For 17 crystals of space group R-3m, we calculated the density, density of states near the Fermi level and mean nearest-neighbour distance with PBEsol, using the unnamed code, and collect the results in the following table. Unlike the other columns, the mean atomic mass does not come from the calculations but simply from the formula. Calculations of this kind do not show whether all of these crystals can be made, and some of them exist only on paper.

<table>
<tr><th>crystal</th><th>mean atomic mass (u)</th><th>density (g/cm³)</th><th>DOS within 0.2 eV of the Fermi level (states/eV per atom)</th><th>mean nearest-neighbour distance (Å)</th></tr>
<tr><td>Ca3Ce3CdPb</td><td>107.53</td><td>6.2</td><td>2.7</td><td>3.37</td></tr>
<tr><td>Nb2Cr3Mo</td><td>72.96</td><td>8.4</td><td>1.2</td><td>2.61</td></tr>
<tr><td>Pt4Os</td><td>194.11</td><td>21.8</td><td>1.2</td><td>2.71</td></tr>
<tr><td>FeCo2Au4</td><td>137.37</td><td>15.5</td><td>1.1</td><td>2.67</td></tr>
<tr><td>NbMo</td><td>94.43</td><td>9.4</td><td>0.9</td><td>2.71</td></tr>
<tr><td>Y3N2</td><td>58.95</td><td>5.4</td><td>0.7</td><td>2.37</td></tr>
<tr><td>Ca3In3CdPb</td><td>98.04</td><td>5.9</td><td>0.6</td><td>3.31</td></tr>
<tr><td>Mg2Ni3P</td><td>42.61</td><td>5.6</td><td>0.5</td><td>2.41</td></tr>
<tr><td>Ni3Au3Sn2</td><td>125.55</td><td>13.2</td><td>0.5</td><td>2.58</td></tr>
<tr><td>Au3Pt2</td><td>196.21</td><td>20.2</td><td>0.5</td><td>2.82</td></tr>
<tr><td>Ni3Sn2O2</td><td>63.64</td><td>7.4</td><td>0.4</td><td>2.09</td></tr>
<tr><td>Zr2AlRh4Sb</td><td>92.85</td><td>9.5</td><td>0.4</td><td>2.64</td></tr>
<tr><td>InAu</td><td>155.89</td><td>12.1</td><td>0.3</td><td>2.83</td></tr>
<tr><td>Zr2SiC</td><td>55.64</td><td>5.9</td><td>0.3</td><td>2.42</td></tr>
<tr><td>NaMoO2</td><td>37.73</td><td>6.2</td><td>0.3</td><td>2.16</td></tr>
<tr><td>CdSiN2</td><td>42.13</td><td>4.7</td><td>0.2</td><td>1.80</td></tr>
<tr><td>CaGe2</td><td>61.78</td><td>4.4</td><td>0.2</td><td>2.71</td></tr>
</table>

Of all entries, Pt4Os shows the highest density, at 21.8 g/cm³, while CaGe2 shows the lowest density, at 4.4 g/cm³. Looking down the table, one sees that the mean atomic mass mostly follows the density: crystals with a higher density usually have a higher mean atomic mass. A comparison of NaMoO2 with CaGe2 runs against this tendency: NaMoO2 has a higher density (6.2 g/cm³ against 4.4 g/cm³), and yet its mean atomic mass, 37.73 u, is lower than the 61.78 u of CaGe2. The volume per atom is 23.395 Å³ for CaGe2 and 10.186 Å³ for NaMoO2. Since density is mean atomic mass over volume per atom, this larger volume makes CaGe2 the less dense crystal even though its atoms are heavier on average. If the table is split into the 4 crystals that contain gold and the others, the mean density is 15.2 g/cm³ for the first group and 7.8 g/cm³ for the second.